Band gaps for crystals that contain germanium

For 8 crystals that contain germanium we ran PBE calculations in Quantum ESPRESSO 7.5. The table shows the resulting band gaps. Structure relaxation was done beforehand, using PBEsol. Unlike the other columns, the mean atomic mass is taken from the formula and not from the calculations.

\begin{tabular}{lrrr}
\hline
crystal & structure & mean atomic mass (u) & band gap (eV) \\
\hline
La2Mn3Ir3Ge4 & P2/m & 109.2 & 0.00 \\
Co5Si3Ge2 & P4/mmm & 52.4 & 0.00 \\
ZnCu2GeSe4 & I-4 & 72.6 & 0.00 \\
Si7Ge4SnC4 & P3m1 & 40.9 & 0.00 \\
SiGeSn2O8 & P2/m & 38.8 & 1.53 \\
SiGe2SnO8 & P2/m & 35.0 & 1.81 \\
Si3Ge2SnN8 & Pm & 32.9 & 2.55 \\
Mg4Si2GeSnO12 & P1 & 26.8 & 2.96 \\
\hline
\end{tabular}

Crystals that contain tin (5 of them) have a mean band gap of 1.77 eV, whereas the other crystals average 0.00 eV. If you compare pairs of crystals, the one with the larger band gap mostly has the lower mean atomic mass.

Compared with measurements, band gaps from PBE are usually too small.